# Crystals that contain tantalum: volume per atom, density of states near the Fermi level and Fermi velocity

Each row is one of 14 crystals that contain tantalum, and the columns give its volume per atom, density of states near the Fermi level and Fermi velocity as calculated with LDA using VASP.

```
crystal            volume per atom (Å³)  DOS within 0.2 eV of the Fermi level (states/eV per atom)  mean Fermi velocity (×10⁵ m/s)
TaWCN (R3m)                       10.52                                                      0.324                             6.7
TiTaC2 (R3m)                      13.10                                                      0.356                             4.9
TaC (R-3m)                        13.14                                                      0.401                             2.9
TaSe2 (CdI2 type)                 20.51                                                      0.471                             6.0
TaNbSi2 (Pmmm)                    15.20                                                      0.472                             7.3
TaVC2 (P4/mmm)                     9.88                                                      0.484                             5.3
TaAlNiAg (F-43m)                  14.47                                                      0.525                             4.5
TaNbSiC (Pmm2)                    14.03                                                      0.571                             2.9
TaVSi2 (Pmmm)                     13.85                                                      0.582                             5.2
Ta2N (R-3m)                       12.97                                                      0.592                             4.3
TaWN2 (P3m1)                      12.09                                                      0.739                             2.8
TaC (WC type)                     11.18                                                      0.783                             3.9
Ta3W (Fm-3m)                      16.72                                                      0.986                             6.6
TiTaCu2 (P4/mmm)                  13.83                                                      1.140                             2.1
```

The largest volume per atom in the table belongs to TaSe2 (20.51 Å³), the smallest to TaVC2 (9.88 Å³). Compare the volume per atom and Fermi velocity columns: no clear pattern links them. Mean volume per atom: 11.97 Å³ for the 6 crystals that contain carbon, 14.96 Å³ for all others.